For 9 crystals that contain oxygen, we calculated the minimum direct gaps with LDA in SIESTA, and the results are collected in the table below. The crystal structures used here had previously been relaxed with r2SCAN. Mean atomic masses were taken from the formulas and are not results of the calculations.

```
crystal             minimum direct gap (eV)  mean atomic mass (u)
Hf3SnO8 (P-43m)                       3.988                  65.2
Ba2YTaO6 (Fm-3m)                      3.274                  64.1
CaSn2PbO6 (Pmm2)                      1.845                  58.1
Sr2HfSnO6 (P4/mmm)                    2.810                  56.8
ZrHfO4 (Pc)                           3.697                  55.6
Na2HgSiO4 (C222_1)                    1.746                  42.3
Y2MgO4 (I4/mmm)                       3.077                  38.0
Na3In2CoO6 (C2/m)                     0.977                  37.8
Ca2ScNbO6 (P4/mmm)                    1.339                  31.4
```

Of all entries, Hf3SnO8 has the largest minimum direct gap (3.988 eV) and Na3In2CoO6 the smallest (0.977 eV). There is a clear tendency for the mean atomic mass to be higher in crystals whose minimum direct gap is larger. One departure from this trend involves ZrHfO4 and CaSn2PbO6: although the minimum direct gap of ZrHfO4 is larger (3.697 eV versus 1.845 eV), its mean atomic mass, 55.6 u, is lower than that of CaSn2PbO6, 58.1 u. For the 3 entries that contain hafnium, the mean minimum direct gap is 3.498 eV, against 2.043 eV for the others.